**Comparison of band gap and ionisation energy across sheets that contain selenium**

Listed below are the band gap and ionisation energy of 7 sheets that contain selenium. None of the values is taken from experiment: each was calculated with PBE, with CP2K used for the runs. The calculations were performed on structures previously relaxed with PBE+D3(BJ).

| crystal | form | band gap (eV) | ionisation energy (eV) |
|---|---|---|---|
| ZrSe3 | single layer | 0.29 | 5.24 |
| Ta2GaBiSe8 | single layer | 0.44 | 5.63 |
| Pt2SnSe6 | 2 layers | 0.49 | 5.07 |
| Re3Te2Se2Br | single layer | 0.79 | 5.81 |
| PtSe2 | parallel, Se over Se | 0.85 | 5.20 |
| WMoSe4 | 5 layers | 0.90 | 4.90 |
| WSe2 | 2 layers | 1.28 | 4.90 |

Crystals with a higher ionisation energy are generally found to have a smaller band gap, although the trend is not followed in every case. Exceptions do occur. For Re3Te2Se2Br, an ionisation energy of 5.81 eV is found together with a band gap of 0.79 eV, and for ZrSe3, an ionisation energy of 5.24 eV together with a band gap of 0.29 eV. Thus Re3Te2Se2Br has the higher ionisation energy, but its band gap is larger.